Results of a calculation of energies of the first bright exciton for crystals of three elements

The following table gives calculated values of energies of the first bright exciton for 6 crystals of three elements. The calculations were carried out in VASP 6.6.1 at the HSE06+BSE level. Before these calculations, the crystal structures had been relaxed with r2SCAN+rVV10. The mean atomic mass is included for comparison. It follows from the formula and is not an outcome of the calculations.

| crystal | first bright exciton (eV) | mean atomic mass (u) |
|---|---|---|
| ZnH6C2 (P2_1/c) | 4.69 | 10.6 |
| HCCl2 (P2_1/c) | 4.61 | 21.0 |
| SiHCl2 (P2_1/c) | 4.11 | 25.0 |
| GaB2N3 (Amm2) | 4.07 | 22.2 |
| SnHCl2 (P2_1/c) | 3.43 | 47.7 |
| ScFeO3 (P4mm) | 3.36 | 29.8 |

The calculated energy of the first bright exciton reaches its largest value for ZnH6C2, namely 4.69 eV, and its smallest for ScFeO3, namely 3.36 eV. The energy of the first bright exciton and the mean atomic mass broadly move in opposite directions, so that crystals whose energy of the first bright exciton is higher usually have a lower mean atomic mass. Not all crystals follow the trend, as SiHCl2 and GaB2N3 show. The energy of the first bright exciton is higher for SiHCl2 (4.11 eV versus 4.07 eV), but the mean atomic mass of SiHCl2, 25.0 u, is higher than that of GaB2N3, 22.2 u.